## Crystals of space group P4/mmm: volume per atom and density

Calculations with PBE in the unnamed code supplied the volume per atom and density for the 13 crystals of space group P4/mmm listed here. The mean atomic mass in the table is not a result of the calculations. It follows directly from the chemical formula.

```
crystal	volume per atom (Å³)	density (g/cm³)	mean atomic mass (u)
GaAs2	24.94	4.87	73
Ge3P4	18.37	4.41	49
Ba2SnC6	16.80	5.11	52
Pb4O	28.09	9.99	169
Zr2TaGe2	27.16	6.22	102
Sr2HfO2	27.85	4.60	77
CoSbH4	18.41	2.78	31
CsNiSn	31.95	5.38	103
Mg5CdS6	18.44	3.20	36
SbSe4	25.92	5.61	88
Zn2Si2N	19.48	3.43	40
WMoGe4	15.41	10.24	95
AlInAsP3	23.48	3.65	52
```

There is a general tendency for the mean atomic mass to be higher where the density is higher. The trend fails for Ba2SnC6 against Sr2HfO2: Ba2SnC6 leads in density (5.11 g/cm³ against 4.60 g/cm³), but its mean atomic mass is lower (52 u against 77 u). Density is the mean atomic mass divided by the volume per atom. For Sr2HfO2 the volume per atom is 27.85 Å³, while for Ba2SnC6 it is 16.80 Å³, and this difference more than offsets the heavier atoms of Sr2HfO2, making it the less dense crystal.